This brief collects calculated values of surface energy and ionisation energy for 7 films that contain magnesium. All calculations were done with PBE+D3(BJ) in SIESTA.

<table>
<tr><th>crystal</th><th>crystal structure</th><th>film</th><th>surface energy (J/m²)</th><th>ionisation energy (eV)</th></tr>
<tr><td>MgCdSeS(11-20)</td><td>P3m1</td><td>8.3 Å</td><td>0.59</td><td>6.232</td></tr>
<tr><td>MgTe(10-10)</td><td>wurtzite</td><td>11.9 Å</td><td>0.47</td><td>5.771</td></tr>
<tr><td>MgSiO3(10-11)</td><td>R-3</td><td>8.0 Å</td><td>2.22</td><td>5.266</td></tr>
<tr><td>MgSnN2(11-20)</td><td>R3m</td><td>5.1 Å</td><td>1.68</td><td>4.844</td></tr>
<tr><td>MgSiSb2(010)</td><td>Pna2_1</td><td>9.0 Å</td><td>0.56</td><td>4.787</td></tr>
<tr><td>K2MgH2F2(001)</td><td>I4/mmm</td><td>19.9 Å</td><td>0.28</td><td>4.083</td></tr>
<tr><td>MgZnO2(10-10)</td><td>R-3m</td><td>4.3 Å</td><td>2.61</td><td>3.607</td></tr>
</table>

The surface energy ranges from 0.28 J/m² for K2MgH2F2(001) to 2.61 J/m² for MgZnO2(10-10). The surface energy does not follow the ionisation energy in any clear way across this set. The ionisation energy of MgSnN2(11-20), 4.844 eV, is close to the 4.787 eV of MgSiSb2(010). Their values of the surface energy are well apart, 1.68 J/m² and 0.56 J/m².